Computed Fermi velocity and c-axis Drude plasma energy of crystals that contain titanium

Calculated values of Fermi velocity and c-axis Drude plasma energy follow for 15 crystals that contain titanium. Method: PBEsol. Program: VASP 6.6.1.

| crystal | structure | mean Fermi velocity (×10⁵ m/s) | c-axis Drude plasma energy (eV) |
|---|---|---|---|
| Ti2NiMo | P4/mmm | 2.94 | 4.0 |
| Ti2InCu | I4/mmm | 3.39 | 4.1 |
| TiGa3 | I4/mmm | 5.50 | 4.3 |
| TiTaAl2 | I4/mmm | 4.29 | 5.2 |
| TiVCN | R3m | 4.37 | 4.2 |
| LiTiTe2 | P-3m1 | 3.13 | 1.6 |
| Ti2CN | P4/mmm | 6.09 | 6.1 |
| TiTaMo2 | P4/mmm | 4.60 | 7.8 |
| HfTiN2 | R3m | 4.79 | 4.5 |
| Ti3In | P4/mmm | 1.92 | 2.3 |
| TiNbGe | P3m1 | 2.96 | 1.4 |
| Ti2InW | P4/mmm | 3.36 | 3.4 |
| TiAl2 | I4/mmm | 4.47 | 4.3 |
| Ti2CoCu | P4mm | 2.04 | 3.5 |
| Ti3Ni | R-3m | 2.33 | 2.8 |

The Fermi velocity ranges from 1.92 ×10⁵ m/s for Ti3In to 6.09 ×10⁵ m/s for Ti2CN. Sorting by Fermi velocity roughly sorts by c-axis Drude plasma energy too. A higher Fermi velocity mostly means a higher c-axis Drude plasma energy. Compare LiTiTe2 and Ti2CoCu. Fermi velocity: 3.13 ×10⁵ m/s and 2.04 ×10⁵ m/s. C-axis Drude plasma energy: 1.6 eV and 3.5 eV. So LiTiTe2 has the higher Fermi velocity but the lower c-axis Drude plasma energy. The Fermi velocity of Ti2NiMo is 2.94 ×10⁵ m/s, close to the 2.96 ×10⁵ m/s of TiNbGe. The c-axis Drude plasma energy is not close: 4.0 eV for Ti2NiMo, 1.4 eV for TiNbGe. Grouped by whether they contain nitrogen: mean Fermi velocity is 5.08 ×10⁵ m/s for the 3 that do and 3.41 ×10⁵ m/s for those that do not.